Calculated transverse speed of sound and longitudinal speed of sound of crystals that contain germanium

This table collects transverse speed of sound and longitudinal speed of sound for 19 crystals that contain germanium, each calculated with PBEsol in SIESTA 5.4.2.

```
crystal              transverse speed of sound (km/s)  longitudinal speed of sound (km/s)
Ga2GeSe (I-42d)                                  2.46                                 4.3
Cu3Ge (Cu3Au type)                               2.36                                 4.9
MgGeBi2 (I-42d)                                  1.36                                 2.9
Ca6SiGeO2 (Fm-3m)                                4.23                                 6.7
Ge3Se2S (Immm)                                   3.09                                 5.1
WGe (WC type)                                    2.75                                 5.0
Si2GeO6 (C2)                                     3.02                                 5.1
Ca6SiGeN2 (Fm-3m)                                3.89                                 6.5
Ge3C5 (P-43m)                                    5.73                                 9.1
La3AlGe (Pm-3m)                                  2.18                                 3.9
Mg2SiGeP4 (I-4)                                  3.40                                 6.5
MgGeP2 (I-42d)                                   3.17                                 6.0
NaTlGeF6 (F-43m)                                 1.77                                 3.4
Ge2TeSe (P4/mmm)                                 2.52                                 4.1
Si5Ge3 (P-43m)                                   4.03                                 6.7
SiGe3 (P-4m2)                                    3.34                                 5.6
NaGe2 (CdI2 type)                                2.06                                 3.7
GeSnS4 (I-4)                                     1.77                                 3.0
Zn2Cd2GeSnO8 (Pmm2)                              2.53                                 5.6
```

The highest longitudinal speed of sound in the table belongs to Ge3C5, at 9.1 km/s, and the lowest to MgGeBi2, at 2.9 km/s. As a rule, the entries with a higher transverse speed of sound are also those with a higher longitudinal speed of sound. Compare Ge3Se2S with Zn2Cd2GeSnO8. Ge3Se2S has the higher transverse speed of sound, 3.09 km/s against 2.53 km/s, and still its longitudinal speed of sound of 5.1 km/s is lower than the 5.6 km/s of Zn2Cd2GeSnO8. Averaged over the 6 crystals that contain silicon, the longitudinal speed of sound is 6.2 km/s. The remaining crystals average 4.7 km/s.